Computed mean nearest-neighbour distance and density of crystals of two elements

What you see in the table are the mean nearest-neighbour distance and density of 19 crystals of two elements, calculated with PET-OMat-S using UPET. We didn't compute the mean atomic mass. It is set by the formula of each crystal.

\begin{tabular}{lrrr}
\hline
crystal & mean nearest-neighbour distance (Å) & density (g/cm³) & mean atomic mass (u) \\
\hline
Ni2Pt (P-3m1) & 2.51 & 13.6 & 104.16 \\
MgH2 (rutile) & 1.94 & 1.4 & 8.77 \\
AuPd2 (CdI2 type) & 2.80 & 14.0 & 136.60 \\
Al2O3 (Fdd2) & 1.82 & 3.9 & 20.39 \\
BaS (NiAs type) & 3.24 & 4.2 & 84.70 \\
ReW3 (R-3m) & 2.74 & 19.3 & 184.43 \\
Ag2Ru (antifluorite) & 2.70 & 8.7 & 105.60 \\
FeRu (P4/mmm) & 2.58 & 10.7 & 78.46 \\
IrRu (Cmmm) & 2.69 & 16.6 & 146.64 \\
SnC (wurtzite) & 2.20 & 6.6 & 65.36 \\
Zn3O4 (Fd-3m) & 2.00 & 5.5 & 37.16 \\
ErMg2 (P6\_3/mmc) & 3.13 & 4.7 & 71.96 \\
IrTe2 (Pnnm) & 2.69 & 10.0 & 149.14 \\
InHg (R-3m) & 3.12 & 9.7 & 157.70 \\
TaAs (WC type) & 2.63 & 12.1 & 127.94 \\
SnSb (I-4m2) & 3.14 & 6.8 & 120.23 \\
VF2 (rutile) & 2.12 & 3.7 & 29.65 \\
W3Mo2 (C2/m) & 2.75 & 15.4 & 148.68 \\
InTl (R-3m) & 3.45 & 9.1 & 159.60 \\
\hline
\end{tabular}

As a rough pattern, crystals with a higher density also tend to have a higher mean atomic mass, though not every pair follows it. Not every pair fits. For Ni2Pt the density is 13.6 g/cm³ and for InTl it is 9.1 g/cm³, so Ni2Pt is ahead there. Its mean atomic mass, however, is lower: 104.16 u for Ni2Pt, 159.60 u for InTl. The volume per atom of InTl is 29.014 Å³, against 12.710 Å³ for Ni2Pt. That is why InTl is less dense even though its atoms are heavier, since density is mean atomic mass divided by volume per atom. The density spans from 1.4 g/cm³ for MgH2 up to 19.3 g/cm³ for ReW3.